For 13 point defects in crystals that contain nitrogen I calculated the distance to the site's neighbours and change in volume per atom with PET-MAD-S 1.6, running the calculations in UPET 0.3.1. The table lists the results.

```
crystal,crystal structure,defect,mean distance to neighbours (Å),change in volume (%)
AlN,wurtzite,"In-doped, cell of 36 atoms",2.10,2.5
VN,NiAs type,25% O,2.11,1.6
WN,WC type,25% Mo,2.20,-0.2
W2MoN3,Pmn2_1,16.7% O,2.21,6.5
WMo3N4,P3m1,4.17% O,2.25,0.1
ScN,rock salt,12.5% O,2.27,-0.2
Sc5AlN6,P2/m,10% Mg,2.27,-0.6
Ga2PN,R3m,"Ge-doped, cell of 28 atoms",2.35,0.5
InN,wurtzite,"F-doped, cell of 36 atoms",2.39,1.2
YSc6N7,C2/m,7.14% S,2.46,3.7
HfTi4N5,R-3m,20% S,2.56,10.3
GaIn3As2N2,P-4m2,25% Sn,2.71,3.2
AlInSbN,R3m,"Te-doped, cell of 28 atoms",2.71,0.7
```

I split the table into the 3 crystals that contain indium and the others. The mean distance to the site's neighbours is 2.60 Å for the first group and 2.28 Å for the second. I could not find a clear link between the change in volume per atom and the distance to the site's neighbours in these data.